The minimum optical phonon frequency and transverse speed of sound in the following table are calculated values. They were obtained with LDA in CP2K 2026.2 for 13 crystals that contain tin. The mean atomic mass follows from the formula of each crystal, so it is not a calculated result.

| crystal | structure | min. optical phonon at Γ (cm⁻¹) | transverse speed of sound (km/s) | mean atomic mass (u) |
|---|---|---|---|---|
| HgSnTeSe | Pm | 33 | 1.389 | 131.47 |
| GeSnTeSe | Pmm2 | 29 | 1.712 | 99.48 |
| Ge2SnS3 | P3m1 | 60 | 2.540 | 60.02 |
| GeSn2C | P3m1 | 53 | 2.557 | 80.52 |
| Sn6SeS5 | P-3m1 | 18 | 2.557 | 79.29 |
| SnS2 | Fd-3m | 59 | 2.592 | 60.94 |
| Sn5C3 | P-43m | 86 | 2.769 | 78.70 |
| Si4GeSn3 | P2 | 58 | 3.092 | 67.64 |
| Si4GeSn | I-4m2 | 82 | 3.797 | 50.61 |
| SnC | wurtzite | 108 | 3.885 | 65.36 |
| Sc3SnB | Pm-3m | 130 | 4.055 | 52.88 |
| Si7Sn | P-43m | 97 | 4.306 | 39.41 |
| Si3SnC4 | P-43m | 233 | 5.954 | 31.38 |

Of all crystals in the table, Si3SnC4 has the highest transverse speed of sound (5.954 km/s), and HgSnTeSe has the lowest transverse speed of sound (1.389 km/s). In most cases, the crystals whose minimum optical phonon frequency is higher are also those whose transverse speed of sound is higher. HgSnTeSe and Sn6SeS5 go against this tendency. The minimum optical phonon frequency is 33 cm⁻¹ for HgSnTeSe and 18 cm⁻¹ for Sn6SeS5, so it is higher for HgSnTeSe, but the transverse speed of sound of HgSnTeSe is lower: 1.389 km/s compared with 2.557 km/s.